Estimated Vickers hardness and transverse speed of sound of crystals that contain germanium

This table gives 9 crystals that contain germanium and their estimated Vickers hardness and transverse speed of sound. All values come from MACE-MPA-0 calculations run in MACE 0.3.16.

| crystal | structure | estimated Vickers hardness (GPa) | transverse speed of sound (km/s) |
|---|---|---|---|
| Ge5Sn7 | P3m1 | 2.25 | 1.651 |
| Si3Ge3Sn2 | Cm | 4.43 | 2.545 |
| Si7GeSn2 | Cm | 5.07 | 3.049 |
| Ge9Sn | R3m | 5.32 | 2.592 |
| Si2Ge | I-4m2 | 6.75 | 3.653 |
| Si5Ge2SnC4 | R3 | 7.48 | 3.404 |
| Si11Ge | Cm | 7.87 | 4.529 |
| Si5GeC4 | I-4m2 | 13.16 | 4.945 |
| Si3Ge3N8 | C2 | 17.63 | 5.048 |

Crystals with a higher transverse speed of sound mostly have a higher estimated Vickers hardness as well. Si7GeSn2 goes against this tendency when set beside Ge9Sn. Its transverse speed of sound is higher (3.049 km/s against 2.592 km/s). Its estimated Vickers hardness is lower (5.07 GPa against 5.32 GPa).

The table holds 5 crystals that contain tin. The mean transverse speed of sound is 2.648 km/s for these and 4.544 km/s for the rest. The transverse speed of sound ranges from 1.651 km/s for Ge5Sn7 to 5.048 km/s for Si3Ge3N8.